For 9 films that contain magnesium, the mean nearest-neighbour distance and surface energy were calculated with PET-MAD-S 1.6, using UPET 0.3.1. The results are given in the table below.

```
crystal,crystal structure,film,mean nearest-neighbour distance (Å),surface energy (J/m²)
Mg2SiSnN4(100),I-4,11.8 Å,1.86,3.14
Mg5Au(10-10),R32,6.2 Å,2.78,0.79
MgCuSn(110),half-Heusler,6.5 Å,2.62,1.08
MgGeP2(010),Pna2_1,8.2 Å,2.33,0.70
MgAl2Cu(001),Cmcm,10.7 Å,2.51,1.56
MgZn2CdS4(11-20),P3m1,4.0 Å,2.29,0.42
MgAl2(100),Cmcm,6.2 Å,2.84,0.96
Mg5Se2S3(010),Cm,4.1 Å,2.38,0.52
Mg3TeSeS(100),Imm2,8.5 Å,2.51,0.48
```

Knowing the surface energy of a crystal in this table says little about its mean nearest-neighbour distance. Of the crystals in the table, 3 contain sulfur. Their mean surface energy is 0.47 J/m², while the remaining crystals average 1.37 J/m². At the upper end of the surface energy values is Mg2SiSnN4(100), with 3.14 J/m². At the lower end is MgZn2CdS4(11-20), with 0.42 J/m².